For 7 films with (001) faces, the ionisation energy and band gap were calculated with revPBE using SIESTA, and the results are collected in the following table. All structures entering these calculations had previously been relaxed with PBEsol.

```json
[
  {"crystal": "ZrO2(001)", "crystal structure": "P2_1/c", "film": "5.2 Å", "ionisation energy (eV)": 6.7, "band gap (eV)": 4.0},
  {"crystal": "TiGe2O6(001)", "crystal structure": "C2", "film": "17.3 Å", "ionisation energy (eV)": 8.1, "band gap (eV)": 3.6},
  {"crystal": "MgSiO3(001)", "crystal structure": "C2/m", "film": "22.1 Å", "ionisation energy (eV)": 5.8, "band gap (eV)": 2.9},
  {"crystal": "SiGeO4(001)", "crystal structure": "P-42_1m", "film": "16.7 Å", "ionisation energy (eV)": 6.1, "band gap (eV)": 0.9},
  {"crystal": "Sc2InN3(001)", "crystal structure": "–", "film": "10 Å, Sc at the surface", "ionisation energy (eV)": 3.3, "band gap (eV)": 0.8},
  {"crystal": "YScInN3(001)", "crystal structure": "–", "film": "10 Å, Y at the surface", "ionisation energy (eV)": 2.3, "band gap (eV)": 0.7},
  {"crystal": "SnO2(001)", "crystal structure": "rutile", "film": "4.8 Å", "ionisation energy (eV)": 5.8, "band gap (eV)": 0.5}
]
```

Among all entries, the largest band gap is found for ZrO2(001) and the smallest band gap for SnO2(001), with values of 4.0 eV and 0.5 eV respectively. The band gap and the ionisation energy broadly rise together. Where the band gap is larger, the ionisation energy is usually higher too. Comparing Sc2InN3(001) with SnO2(001) shows a departure from the tendency: Sc2InN3(001) has the larger band gap (0.8 eV versus 0.5 eV) but the lower ionisation energy (3.3 eV versus 5.8 eV).